Using HSE06 in VASP, we calculated the band gaps of 13 crystals that contain nitrogen, which the table below summarizes. Unlike the other columns, the mean atomic mass is derived from the formula rather than calculated.

| crystal | structure | band gap (eV) | mean atomic mass (u) |
|---|---|---|---|
| Al3InN4 | P3m1 | 2.7 | 31.47 |
| CdSiN2 | Pna2_1 | 2.9 | 42.13 |
| NaN3 | R-3m | 5.5 | 16.25 |
| MgWN2 | P6_3/mmc | 1.6 | 59.04 |
| GeN2 | Pa-3 | 4.0 | 33.55 |
| LiN3 | R-3m | 5.1 | 12.24 |
| AlB2N3 | P-4m2 | 3.5 | 15.10 |
| Na4PC4N3 | Fmm2 | 4.6 | 17.75 |
| ScInN2 | P3m1 | 1.8 | 46.95 |
| Sc3InN4 | Cmmm | 1.9 | 38.21 |
| Si3Ge3N8 | C2 | 4.7 | 29.59 |
| Zr2CN | P4/mmm | 0.0 | 52.12 |
| SrHfN2 | R-3m | 1.2 | 73.53 |

The mean atomic mass mostly decreases as the band gap increases. Si3Ge3N8 departs from this trend. Its band gap is larger than that of AlB2N3 (4.7 eV against 3.5 eV), yet its mean atomic mass is higher (29.59 u against 15.10 u).